## Substitution energy and distance to the site's neighbours of antimony-doped crystals that contain sulfur

The substitution energy and distance to the site's neighbours of 12 antimony-doped crystals that contain sulfur were computed at the rVV10 level with the unnamed code. The table below collects the results.

| crystal | crystal structure | defect | substitution energy (eV) | mean distance to neighbours (Å) |
|---|---|---|---|---|
| Bi2Te2S | R-3m | Sb-doped, cell of 35 atoms | 0.291 | 3.044 |
| Bi2S2O | Cmme | Sb-doped, cell of 30 atoms | 2.209 | 3.029 |
| TaS2 | P6_3/mmc | Sb-doped, cell of 24 atoms | 2.495 | 2.938 |
| WMoS4 | P-6m2 | Sb-doped, cell of 24 atoms | 2.810 | 2.814 |
| W2Mo2Te5Se2S | Cm | Sb-doped, cell of 24 atoms | 1.098 | 2.813 |
| In2SeS | R3m | Sb-doped, cell of 32 atoms | 2.005 | 2.791 |
| BiS2 | C2/m | Sb-doped, cell of 36 atoms | 0.281 | 2.764 |
| CrMo3Se4S4 | P3m1 | Sb-doped, cell of 36 atoms | 4.589 | 2.653 |
| NbWS4 | P-6m2 | Sb-doped, cell of 24 atoms | 4.690 | 2.641 |
| GaS | R-3m | Sb-doped, cell of 52 atoms | 2.387 | 2.606 |
| PdSeS | P2_1/c | Sb-doped, cell of 24 atoms | 0.037 | 2.593 |
| SiS2 | P2_1/c | Sb-doped, cell of 36 atoms | 2.438 | 2.532 |

No clear relation between distance to the site's neighbours and substitution energy was seen in this table. The 3 crystals that contain bismuth had a mean distance to the site's neighbours of 2.946 Å, the others one of 2.709 Å.

The pure elements served as the reservoir for exchanged atoms, and the defects were neutral.